## Distance to the site's neighbours and change in volume per atom in a set of point defects in crystals that contain tin

In the following table I have gathered the distance to the site's neighbours and change in volume per atom of 9 point defects in crystals that contain tin, which were obtained from MACE-MPA-0+D3(BJ) calculations carried out in MACE.

| crystal | crystal structure | defect | mean distance to neighbours (Å) | change in volume (%) |
|---|---|---|---|---|
| HfSn3O8 | Pmmm | Pd-doped, cell of 24 atoms | 2.0378 | -1.21 |
| TiSn3Se8 | P-3m1 | In-doped, cell of 36 atoms | 2.7422 | -0.86 |
| Ca3SnO | Pm-3m | Ge-doped, cell of 40 atoms | 3.3621 | -0.71 |
| SnO | Pmn2_1 | 6.25% Bi | 2.1886 | -0.06 |
| Zn4SiSnO8 | I-4 | Ga-doped, cell of 28 atoms | 1.8850 | 0.18 |
| HfSn3S8 | Cm | Sb-doped, cell of 24 atoms | 2.6050 | 0.23 |
| ZnIn2SnAs4 | I-42m | Au-doped, cell of 32 atoms | 2.5200 | 0.40 |
| SiSnC2 | P3m1 | 11.1% Bi | 2.2683 | 1.21 |
| Ba2SnO4 | I4/mmm | Bi-doped, cell of 35 atoms | 2.1819 | 2.16 |

For these crystals, the change in volume per atom and the distance to the site's neighbours vary without any clear connection to each other. Of all the crystals in the table, Ge-doped Ca3SnO has the largest distance to the site's neighbours at 3.3621 Å, while Ga-doped Zn4SiSnO8 has the smallest distance to the site's neighbours at 1.8850 Å.